# Computed minimum direct gap, effective hole mass and effective electron mass of sheets that contain tellurium

For 6 sheets that contain tellurium, the minimum direct gap, effective hole mass and effective electron mass given here come from r2SCAN+D3(BJ) calculations run in VASP. Before these calculations, all structures had been relaxed with PBE+D3(BJ).

```
crystal                form  minimum direct gap (eV)  hole mass (mₑ)  electron mass (mₑ)
As2Te3             4 layers                    0.578             0.5                0.91
InTe           single layer                    2.140             2.8                0.35
AlGaIn2Te2Se2      2 layers                    1.181             1.7                0.23
BiTeCl             2 layers                    1.420             1.5                0.18
Bi2Sb4Te3Se6   single layer                    1.312             1.1                0.12
Bi2Te3             3 layers                    0.650             0.2                0.10
```

Where the minimum direct gap is larger, the effective hole mass is mostly larger too. BiTeCl and AlGaIn2Te2Se2 go against this tendency: BiTeCl has the larger minimum direct gap (1.420 eV against 1.181 eV), yet its effective hole mass is smaller (1.5 mₑ against 1.7 mₑ). The minimum direct gap of InTe, 2.140 eV, is the largest minimum direct gap listed, while that of As2Te3, 0.578 eV, is the smallest minimum direct gap.